Using the unnamed code with r2SCAN+D3(BJ), we calculated the static permittivity, maximum zone-centre phonon frequency without LO shift and minimum direct gap of 16 crystals that contain aluminium. The results are tabulated here. These results do not establish that every crystal listed can be made, and some are known only from calculations.

\begin{tabular}{lrrrr}
\hline
crystal & structure & static relative permittivity & max. phonon at Γ, no LO shift (cm⁻¹) & minimum direct gap (eV) \\
\hline
GaAlP2 & R3m & 11.40 & 470 & 1.312 \\
InAlN2 & P-4m2 & 9.99 & 655 & 1.579 \\
AlAgSe2 & P3m1 & 18.95 & 369 & 1.645 \\
YScAlN3 & P3m1 & 37.25 & 689 & 1.901 \\
AlPSe2S2 & C2 & 7.69 & 536 & 2.108 \\
AlCuS2 & I-42d & 7.86 & 452 & 2.267 \\
Zn2AlCuS4 & I-42m & 8.18 & 444 & 2.292 \\
Al2GaInN4 & P-42m & 9.40 & 699 & 2.423 \\
Al4GaP5 & R3m & 9.78 & 488 & 2.659 \\
AlAs & zinc blende & 10.14 & 363 & 2.737 \\
Al3AsP2 & P3m1 & 9.65 & 450 & 2.915 \\
AlP & wurtzite & 9.52 & 445 & 2.957 \\
AlAgO2 & P6\_3/mmc & 10.04 & 817 & 3.051 \\
AlP & zinc blende & 9.46 & 446 & 4.013 \\
LuYAl2O6 & Imm2 & 24.56 & 788 & 5.143 \\
MgAl2O4 & spinel & 7.79 & 778 & 6.304 \\
\hline
\end{tabular}

No clear relation between minimum direct gap and static permittivity is apparent in this table. The 3 crystals that contain nitrogen have a mean static permittivity of 18.88, the others 11.16. Static permittivities range from 7.69 for AlPSe2S2 to 37.25 for YScAlN3.